# Data brief: density of states near the Fermi level and work function of sheets that contain niobium

Calculations with PBEsol in CP2K gave the density of states near the Fermi level and work function of 7 sheets that contain niobium, which are listed in the table. Before these calculations, the structures were relaxed with PBE+D3(BJ).

| crystal | form | DOS within 0.2 eV of the Fermi level (states/eV per atom) | work function (eV) |
|---|---|---|---|
| NbWSe2S2 | single layer | 0.409 | 5.6 |
| NbSe2 | 3 layers | 0.853 | 5.6 |
| TaNbPdS6 | 2 layers | 0.164 | 5.7 |
| NbSeS | 4 layers | 0.858 | 5.8 |
| NbWMoS6 | 2 layers | 0.378 | 5.9 |
| NbWS4 | 3 layers | 0.473 | 6.0 |
| NbMoS4 | 2 layers | 0.494 | 6.1 |

Sorting by the work function did not bring the density of states near the Fermi level into any clear order here. Of all entries, NbSeS gave the highest density of states near the Fermi level (0.858 states/eV per atom) and TaNbPdS6 the lowest (0.164 states/eV per atom).